## Calculated work function, mean nearest-neighbour distance and surface energy of films with (11-20) faces

Each row of the table is one of 10 films with (11-20) faces, with its work function, mean nearest-neighbour distance and surface energy as obtained from PBE calculations in CP2K 2026.2.

| crystal | crystal structure | film | work function (eV) | mean nearest-neighbour distance (Å) | surface energy (J/m²) |
|---|---|---|---|---|---|
| Ca2N(11-20) | R-3m | 5.4 Å | 2.113 | 2.2662 | 0.885 |
| TiMoN2(11-20) | P-6m2 | 5.8 Å | 3.961 | 2.0173 | 2.130 |
| TaNbC2(11-20) | P-6m2 | 5.5 Å | 3.972 | 2.0844 | 2.088 |
| NbN(11-20) | WC type | 7.3 Å | 4.035 | 2.1578 | 2.844 |
| RhRu(11-20) | R-3m | 8.0 Å | 4.272 | 2.5865 | 2.654 |
| Al2CO(11-20) | R3m | 4.8 Å | 4.283 | 1.8603 | 1.521 |
| AlIr(11-20) | R-3m | 5.6 Å | 4.603 | 2.5380 | 2.148 |
| IrRu(11-20) | WC type | 5.5 Å | 4.696 | 2.5793 | 3.268 |
| InAlN2(11-20) | R-3m | 6.1 Å | 4.749 | 1.9775 | 1.461 |
| Si2GeC(11-20) | P3m1 | 5.2 Å | 4.807 | 1.9990 | 0.556 |

For these crystals, the mean nearest-neighbour distance does not follow the work function in any clear way. Compare RhRu(11-20) and Al2CO(11-20): the work function is nearly equal (4.272 eV and 4.283 eV), yet the mean nearest-neighbour distance differs clearly (2.5865 Å and 1.8603 Å). The 4 crystals that contain nitrogen have a mean work function of 3.715 eV, against 4.439 eV for the rest.